Reading a table of maximum atomic spin moment and maximum gap near the Fermi level for point defects in crystals that contain oxygen

Each row of the table is one of 8 point defects in crystals that contain oxygen, and the columns give the maximum atomic spin moment and maximum gap near the Fermi level. These values were obtained by calculation with HSE06@PBE in GPAW. Before these calculations, the crystal structures had been relaxed with a different method, r2SCAN+D3(BJ).

| crystal | crystal structure | defect | max. spin moment of an atom (μB) | max. gap near the Fermi level (eV) |
|---|---|---|---|---|
| HgO | Pnma | P-doped, cell of 32 atoms | 0.2 | 1.078 |
| As3H5O10 | P-1 | H vacancy (site 1 of 3), cell of 35 atoms | 0.4 | 3.067 |
| ZrO2 | CdI2 type | 8.33% N | 0.3 | 2.630 |
| AgNO2 | Imm2 | N vacancy, cell of 31 atoms | 0.3 | 1.847 |
| SiO2 | I4/mcm | B-doped, cell of 24 atoms | 0.1 | 5.818 |
| Mg2H2O3 | P-3m1 | N-doped, cell of 28 atoms | 0.3 | 2.271 |
| AsPO4 | Pnma | Ge-doped, cell of 48 atoms | 0.4 | 4.535 |
| Mg3H4O5 | P-3m1 | Sb-doped, cell of 48 atoms | 0.3 | 1.316 |

Knowing the maximum gap near the Fermi level of a crystal in this table tells you little about its maximum atomic spin moment. For maximum gap near the Fermi level, the table runs from 1.078 eV for P-doped HgO up to 5.818 eV for B-doped SiO2.